## Point defects in crystals that contain yttrium: outward shift of the neighbours, maximum shift of a host atom and defect formation energy

Listed here are 15 point defects in crystals that contain yttrium with their outward shift of the neighbours, maximum shift of a host atom and defect formation energy. The values come from calculations with PBEsol, run in Quantum ESPRESSO.

```
crystal    crystal structure                                              defect  mean outward shift of neighbours (Å)  max. shift of a host atom (Å)  defect formation energy (eV)
YIn2N3                 P-3m1          N vacancy (next to 6 In), cell of 23 atoms                                  0.00                          0.010                         1.609
YNbMo4                 F-43m                  Nb-on-Y antisite, cell of 24 atoms                                 -0.03                          0.032                         0.149
YAlO3                   Imma           O vacancy (5-fold site), cell of 39 atoms                                 -0.01                          0.043                         6.588
YHSe                   P-6m2                         Y vacancy, cell of 23 atoms                                  0.05                          0.055                         9.073
YSc2N3                  Pmmm    Y-on-Sc antisite (site 2 of 3), cell of 24 atoms                                  0.06                          0.068                         0.856
YScN2                     Cm    Sc-on-Y antisite (site 3 of 3), cell of 36 atoms                                 -0.07                          0.079                        -0.362
YScIn2N4              P4/mmm                  Y-on-Sc antisite, cell of 32 atoms                                  0.07                          0.091                         0.274
LaYO3                   C2/m           O vacancy (site 1 of 3), cell of 29 atoms                                  0.02                          0.100                         6.609
LaY3N4                  Cmmm  N vacancy (next to 1 La and 5 Y), cell of 31 atoms                                  0.11                          0.128                         3.025
Y3Sc5N8                 Pmm2           N vacancy (site 4 of 6), cell of 31 atoms                                  0.11                          0.129                         3.300
Y2PCl3                P4/mmm                         P vacancy, cell of 23 atoms                                  0.18                          0.181                         1.707
YSc2In2N5               R-3m                        Sc vacancy, cell of 29 atoms                                  0.17                          0.185                         9.394
Y2Sc3N5                 C2/m          Sc vacancy (site 1 of 2), cell of 29 atoms                                  0.23                          0.252                         9.039
Y3Pd4                    R-3    Y-on-Pd antisite (site 2 of 3), cell of 28 atoms                                  0.27                          0.408                         3.417
YSc2AlO6                  Cm          Sc vacancy (site 1 of 2), cell of 29 atoms                                  0.24                          0.469                        12.495
```

In this set the outward shift of the neighbours is largest for the Y-on-Pd antisite in Y3Pd4 (0.27 Å) and smallest for the Sc-on-Y antisite in YScN2 (-0.07 Å). Crystals with a larger maximum shift of a host atom tend to have a larger outward shift of the neighbours as well. Against the trend, the Sc-on-Y antisite in YScN2 combines a larger maximum shift of a host atom than the N vacancy in YIn2N3 (0.079 Å versus 0.010 Å) with a smaller outward shift of the neighbours (-0.07 Å versus 0.00 Å). The defects are neutral, and their energies are for atoms exchanged with the pure elements.